# Density and volume per atom for crystals that contain sulfur

I calculated the density and volume per atom of 11 crystals that contain sulfur with PET-OMat-S+D3(BJ), using UPET, and put the results in the table below. The mean atomic mass column comes straight from the chemical formula, not from the calculations.

| crystal | structure | density (g/cm³) | volume per atom (Å³) | mean atomic mass (u) |
|---|---|---|---|---|
| HfTiS6 | Pm | 4.6 | 18.76 | 52.34 |
| Zr2HfS6 | P-31m | 4.7 | 21.71 | 61.48 |
| MgCdSeS | P3m1 | 4.0 | 25.48 | 61.94 |
| Mg4Te3S | Cm | 3.6 | 29.88 | 64.01 |
| Zn5Te2S3 | C2 | 5.0 | 22.60 | 67.83 |
| ZnCd5S6 | P31m | 4.7 | 24.16 | 68.32 |
| ZrHf2PtS8 | P-1 | 6.0 | 20.72 | 74.98 |
| In2SeS | P-6m2 | 5.1 | 27.86 | 85.17 |
| CdHgS2 | Pca2_1 | 6.1 | 25.60 | 94.28 |
| W3MoTe2Se4S2 | Pm | 8.7 | 20.49 | 106.89 |
| Bi2Te2S | R-3m | 7.7 | 30.60 | 141.04 |

- The density ranges from 3.6 g/cm³ for Mg4Te3S up to 8.7 g/cm³ for W3MoTe2Se4S2.
- As a rough trend, the entries with a higher density also have a higher mean atomic mass.
- One case that doesn't fit is HfTiS6 compared with Mg4Te3S. The density of HfTiS6 is 4.6 g/cm³ and that of Mg4Te3S is 3.6 g/cm³, but the mean atomic mass of HfTiS6 (52.34 u) is lower than the 64.01 u of Mg4Te3S.
- The density of Mg4Te3S is lower than that of HfTiS6 despite its heavier atoms, simply because the volume per atom of Mg4Te3S is 29.88 Å³, against 18.76 Å³ for HfTiS6.